Work function, surface energy and density of states near the Fermi level of films that contain tantalum

Each of the 12 films that contain tantalum in the table was calculated with PBEsol in VASP, and the table gives the resulting work function, surface energy and density of states near the Fermi level.

| crystal | crystal structure | film | work function (eV) | surface energy (J/m²) | DOS within 0.2 eV of the Fermi level (states/eV per atom) |
|---|---|---|---|---|---|
| TaW2C3(11-20) | P-6m2 | 5.9 Å | 4.47 | 3.727 | 0.585 |
| Ta2W(010) | Fmmm | 11.5 Å | 4.90 | 2.861 | 0.991 |
| TaW3Si8(010) | Cmmm | 7.9 Å | 4.46 | 2.591 | 0.612 |
| Ta2VC3(110) | I4/mmm | 8.7 Å | 3.83 | 1.685 | 0.469 |
| TiTaMo2(010) | Imm2 | 8.9 Å | 4.60 | 2.708 | 1.040 |
| TaPtSi2(100) | Pmn2_1 | 5.2 Å | 4.79 | 1.986 | 0.532 |
| TiTaCN(11-20) | R3m | 7.7 Å | 3.67 | 3.297 | 0.437 |
| TaMo(010) | Cmmm | 13.8 Å | 4.74 | 2.789 | 0.765 |
| TiTa2C3(100) | C2/m | 13.2 Å | 3.77 | 1.903 | 0.313 |
| Ta2CN(11-20) | P3m1 | 9.7 Å | 4.00 | 1.791 | 0.488 |
| TaNb2CN2(001) | Immm | 14.0 Å | 3.43 | 2.002 | 0.459 |
| TaWSi3Ge(010) | Amm2 | 6.9 Å | 4.37 | 2.303 | 0.683 |

As a rule, though not without exceptions, the density of states near the Fermi level is higher for crystals whose work function is larger. The tendency does not hold for TaPtSi2(100) and TaWSi3Ge(010). Although the work function of TaPtSi2(100) is larger (4.79 eV compared with 4.37 eV), its density of states near the Fermi level of 0.532 states/eV per atom is lower than the 0.683 states/eV per atom of TaWSi3Ge(010). Likewise, TiTa2C3(100) has the larger work function when set against TaNb2CN2(001), at 3.77 eV versus 3.43 eV, while its density of states near the Fermi level, at 0.313 states/eV per atom, is lower than the 0.459 states/eV per atom of TaNb2CN2(001). Separating the table into crystals that contain carbon and those that do not gives mean work functions of 3.86 eV for the 6 in the first group and 4.64 eV for the rest.